Using the unnamed code and r2SCAN+rVV10, we calculated the maximum gap near the Fermi level and change in volume per atom for 6 point defects in crystals that contain oxygen, and the table shows the results.

```
crystal     crystal structure                      defect  max. gap near the Fermi level (eV)  change in volume (%)
Mg2ZnSn5O8               Pmm2  Sb-doped, cell of 32 atoms                                 0.9                   2.5
CaCdC2O6                  R-3  Lu-doped, cell of 40 atoms                                 3.9                   1.1
TiO2                 P4_2/mnm  Pt-doped, cell of 24 atoms                                 1.3                   0.8
MgZn2O3                  P3m1  Ga-doped, cell of 48 atoms                                 1.3                   0.6
Mg3Sn5O8                 P4mm  Ge-doped, cell of 32 atoms                                 1.3                  −0.7
Sn3O4                  P2_1/c  Sb-doped, cell of 28 atoms                                 1.2                  −2.3
```

Of all the crystals here, Sb-doped Mg2ZnSn5O8 has the largest change in volume per atom (2.5 %) and Sb-doped Sn3O4 the smallest (−2.3 %). In this set, the maximum gap near the Fermi level does not follow the change in volume per atom in any obvious way.